# Calculated surface energy and mean nearest-neighbour distance for a set of films with (100) faces that contain cobalt

The following table presents the surface energy and mean nearest-neighbour distance of 16 films with (100) faces that contain cobalt, as calculated with MEAM using LAMMPS 22 Jul 2025.

```
crystal        crystal structure    film  surface energy (J/m²)  mean nearest-neighbour distance (Å)
CoPd(100)                   Pmmn   4.0 Å                  1.974                                2.491
CoCu(100)                   C2/m  16.5 Å                  1.405                                2.489
CoCu4(100)                  C2/m   3.6 Å                  1.450                                2.487
Fe2CoNi(100)               I-4m2   5.3 Å                  2.325                                2.482
FeCoNi(100)                 C2/m  18.1 Å                  1.830                                2.479
CoNi2(100)                  C2/m  12.0 Å                  1.700                                2.469
CoNi6(100)                  C2/m  14.9 Å                  1.887                                2.460
CoNi4(100)                  C2/m   3.5 Å                  1.995                                2.453
Al3CoNi2(100)               Cmmm   4.0 Å                  1.455                                2.448
Al2CoNi(100)                Pmma   8.1 Å                  1.581                                2.447
Fe3Co2Ni(100)               Cmmm   5.7 Å                  2.283                                2.436
AlCo2Ni(100)              I4/mmm   3.6 Å                  2.132                                2.418
Fe2Co(100)                  Fmmm   5.7 Å                  2.384                                2.417
Fe4Co(100)                  C2/m   5.7 Å                  2.486                                2.408
FeCo(100)                   Cmmm   6.9 Å                  2.454                                2.405
VCo3(100)                 I4/mmm   6.9 Å                  2.362                                2.331
```

The table shows a tendency for the surface energy to decrease as the mean nearest-neighbour distance increases, such that crystals with a larger mean nearest-neighbour distance mostly have a lower surface energy. One deviation concerns Fe2CoNi(100) and Al2CoNi(100). The mean nearest-neighbour distance is larger for Fe2CoNi(100), at 2.482 Å against 2.447 Å, but the surface energy of Fe2CoNi(100), 2.325 J/m², is higher than that of Al2CoNi(100), 1.581 J/m². With mean nearest-neighbour distances of 2.453 Å and 2.448 Å, CoNi4(100) and Al3CoNi2(100) are nearly alike in this respect. Their surface energies, however, are 1.995 J/m² and 1.455 J/m² respectively. On average, the surface energy is 2.294 J/m² for the 6 crystals that contain iron and 1.794 J/m² for the others.